For 10 crystals that contain vanadium, degree of spin polarisation near the Fermi level, density of states near the Fermi level and maximum atomic spin moment were calculated with PBE using VASP 6.6.1 and are tabulated below. All calculations used structures relaxed earlier with PBEsol.

```
crystal,structure,degree of spin polarisation (%),DOS within 0.2 eV of the Fermi level (states/eV per atom),max. spin moment of an atom (μB)
HfVS4,R-3m,65.28,0.447,1.7
HfVO4,R-3m,100.00,0.484,1.1
LuVO3,Imma,99.89,0.528,1.8
NbVS4,P2/m,19.77,0.596,1.0
VSn2,P6_422,29.35,0.692,0.6
V3Sb2Se3,P-62m,55.65,0.721,1.3
V3P2Se3,P-62m,23.37,0.736,0.8
VWSe4,Cmmm,11.67,0.774,0.5
VMnB,Fmmm,0.48,0.913,0.5
V6GaGe,Pm-3,14.24,1.550,0.2
```

The largest maximum atomic spin moment belongs to LuVO3, at 1.8 μB. The smallest maximum atomic spin moment belongs to V6GaGe, at 0.2 μB. Where the density of states near the Fermi level is higher, the maximum atomic spin moment is mostly smaller. The trend does not hold for V3Sb2Se3 and NbVS4. V3Sb2Se3 has the higher density of states near the Fermi level, 0.721 states/eV per atom against 0.596 states/eV per atom, but its maximum atomic spin moment is larger, 1.3 μB against 1.0 μB.